## Computed distance to the site's neighbours, density of states near the Fermi level and change in volume per atom of point defects in crystals that contain hafnium

This table covers 12 point defects in crystals that contain hafnium. Its columns show the distance to the site's neighbours, density of states near the Fermi level and change in volume per atom. Each value is the result of a calculation with PBE, done in the unnamed plane-wave code.

```
crystal	crystal structure	defect	mean distance to neighbours (Å)	DOS within 0.4 eV of the Fermi level (states/eV per atom)	change in volume (%)
Hf3Ru2	P6_3/m	Fe-doped, cell of 30 atoms	2.2185	0.85	-1.12
HfN	rock salt	C-doped, cell of 32 atoms	2.2563	0.30	0.45
HfNbAlC	P-6m2	25% Zr	2.2726	0.34	2.40
Zr7HfN8	C2/m	12.5% C	2.2854	0.31	1.02
HfTi5N6	C2/m	Bi-doped, cell of 36 atoms	2.3293	0.42	4.11
Zr2Hf3N5	R-3m	6.67% O	2.3665	0.33	0.15
HfWN2	P-6m2	25% Zr	2.3676	0.18	0.36
Hf2W2C3	R-3m	P-doped, cell of 28 atoms	2.4142	0.48	3.17
Zr4HfTiN6	Cm	5.56% Se	2.4836	0.33	3.95
Zr3Hf2N5	R-3m	As-doped, cell of 30 atoms	2.5493	0.33	4.51
Zr2HfTiSi4	Pm	Mn-doped, cell of 32 atoms	2.6445	0.40	-1.47
HfSi	Pnma	6.25% Nb	2.7271	0.30	-0.67
```

There is no obvious pattern between the change in volume per atom and the density of states near the Fermi level in these data. The change in volume per atom ranges from -1.47 % for Mn-doped Zr2HfTiSi4 up to 4.51 % for As-doped Zr3Hf2N5.